### On the density of states near the Fermi level and defect formation energy of point defects in crystals that contain arsenic

PBE calculations in Quantum ESPRESSO give the density of states near the Fermi level and defect formation energy shown below for 14 point defects in crystals that contain arsenic.

| crystal | crystal structure | defect | DOS within 0.4 eV of the Fermi level (states/eV per atom) | defect formation energy (eV) |
|---|---|---|---|---|
| GaInAsN | R3m | Ga-on-In antisite, cell of 28 atoms | 0.10 | 0.0 |
| Ga3Sb2As | P3m1 | As-on-Ga antisite (next to 3 As and 1 Sb), cell of 24 atoms | 0.10 | 1.4 |
| GaIn2As2N | P3m1 | In-on-Ga antisite, cell of 24 atoms | 0.11 | 0.8 |
| Ga2SbAs | R3m | H interstitial, cell of 29 atoms | 0.11 | 1.2 |
| In3SbAsN | P3m1 | N interstitial, cell of 25 atoms | 0.25 | 0.7 |
| ZnGeAsP | R3m | P vacancy, cell of 27 atoms | 0.27 | 1.1 |
| Cu4SbAs | P4mm | Cu vacancy (next to 1 As, 4 Cu and 4 Sb), cell of 23 atoms | 0.34 | 0.0 |
| WMoAsP3 | Cm | W vacancy, cell of 35 atoms | 0.35 | 1.9 |
| LaAs | rock salt | La vacancy, cell of 31 atoms | 0.37 | 6.4 |
| ZrAs | P6_3/mmc | Zr vacancy, cell of 31 atoms | 0.41 | 0.5 |
| LaPd2As2 | I4/mmm | Pd-on-La antisite, cell of 25 atoms | 0.44 | 3.9 |
| TiCu4As2P2 | P4/mmm | Cu vacancy, cell of 35 atoms | 0.50 | 0.0 |
| Nb4AsP3 | Cm | Nb vacancy (site 2 of 4), cell of 23 atoms | 0.52 | 4.2 |
| NiAs | NiAs type | Ni-on-As antisite, cell of 32 atoms | 0.67 | 0.7 |

Mean density of states near the Fermi level: 0.11 states/eV per atom for the 4 crystals that contain gallium, 0.41 states/eV per atom for the others. In this set, the density of states near the Fermi level does not follow the defect formation energy in any clear way. The defects are neutral, and their energies are for atoms exchanged with the pure elements.